# Crystals that contain scandium: volume per atom, effective electron mass, longitudinal speed of sound and elastic constant C11

We ran PBEsol calculations in SIESTA 5.4.2 on 8 crystals that contain scandium, and what you see in the table are the resulting volume per atom, effective electron mass, longitudinal speed of sound and elastic constant C11.

```json
[
  {"crystal": "ScTaSi2O8", "structure": "I-4m2", "volume per atom (Å³)": 10.3, "electron mass (mₑ)": 1.6, "longitudinal speed of sound (km/s)": 8.3, "C11 (GPa)": 437.1},
  {"crystal": "ScInN2", "structure": "P4/mmm", "volume per atom (Å³)": 12.1, "electron mass (mₑ)": 0.1, "longitudinal speed of sound (km/s)": 7.4, "C11 (GPa)": 372.2},
  {"crystal": "Sc2AlGaO6", "structure": "P-6m2", "volume per atom (Å³)": 10.7, "electron mass (mₑ)": 0.5, "longitudinal speed of sound (km/s)": 8.5, "C11 (GPa)": 308.8},
  {"crystal": "ScInO3", "structure": "R32", "volume per atom (Å³)": 12.3, "electron mass (mₑ)": 0.3, "longitudinal speed of sound (km/s)": 6.8, "C11 (GPa)": 286.5},
  {"crystal": "ScInO3", "structure": "P6_3/mmc", "volume per atom (Å³)": 12.9, "electron mass (mₑ)": 0.3, "longitudinal speed of sound (km/s)": 6.8, "C11 (GPa)": 265.4},
  {"crystal": "ScInO3", "structure": "R3m", "volume per atom (Å³)": 12.9, "electron mass (mₑ)": 0.3, "longitudinal speed of sound (km/s)": 6.7, "C11 (GPa)": 262.2},
  {"crystal": "Sc2CdO4", "structure": "spinel", "volume per atom (Å³)": 12.9, "electron mass (mₑ)": 0.4, "longitudinal speed of sound (km/s)": 6.8, "C11 (GPa)": 201.2},
  {"crystal": "ScH2F", "structure": "P4/mmm", "volume per atom (Å³)": 15.0, "electron mass (mₑ)": 1.0, "longitudinal speed of sound (km/s)": 7.2, "C11 (GPa)": 122.3}
]
```

A crystal with a higher elastic constant C11 here usually has a smaller volume per atom, though it isn't a strict rule. If you compare ScInN2 with Sc2AlGaO6, it goes against the trend. ScInN2 has the higher elastic constant C11 (372.2 GPa against 308.8 GPa), and still its volume per atom (12.1 Å³) is larger than that of Sc2AlGaO6 (10.7 Å³). The elastic constant C11 spans from 122.3 GPa for ScH2F up to 437.1 GPa for ScTaSi2O8.